The table below collects the ionisation energy, electron affinity and minimum direct gap for 12 films with (110) faces, computed with PW91 in PySCF 2.15.1. Just so it's clear where the structures come from, they had been relaxed with PBEsol beforehand, not with the method used for these values.

\begin{tabular}{lrrrrr}
\hline
crystal & crystal structure & film & ionisation energy (eV) & electron affinity (eV) & minimum direct gap (eV) \\
\hline
AlP(110) & zinc blende & 5.8 Å & 5.60 & 5.222 & 0.53 \\
Ba3Pb2S5(110) & – & 11 Å, Pb at the surface & 5.23 & 4.644 & 0.62 \\
BN(110) & zinc blende & 3.8 Å & 6.37 & 5.813 & 0.71 \\
HgS(110) & zinc blende & 8.3 Å & 5.46 & 4.629 & 0.84 \\
SnS(110) & rock salt & 8.1 Å & 4.63 & 3.739 & 0.96 \\
AgCl(110) & rock salt & 21.2 Å & 5.49 & 4.610 & 0.97 \\
ZnSnAs2(110) & I-42d & 4.1 Å & 5.03 & 4.085 & 1.26 \\
HgTe(110) & zinc blende & 4.6 Å & 4.96 & 3.559 & 1.40 \\
Cd2SeS(110) & – & 9 Å, S at the surface & 5.82 & 4.356 & 1.46 \\
BaS(110) & – & 11 Å, Ba at the surface & 3.64 & 1.996 & 1.64 \\
CdS(110) & zinc blende & 10.3 Å & 5.98 & 4.335 & 1.65 \\
AlAgS2(110) & I-42d & 8.0 Å & 6.13 & 4.029 & 2.21 \\
\hline
\end{tabular}

Most of the time, the crystal with the larger minimum direct gap is the one with the smaller electron affinity. One exception is Cd2SeS(110) against SnS(110): Cd2SeS(110) has the larger minimum direct gap (1.46 eV against 0.96 eV), yet its electron affinity is larger, 4.356 eV against 3.739 eV.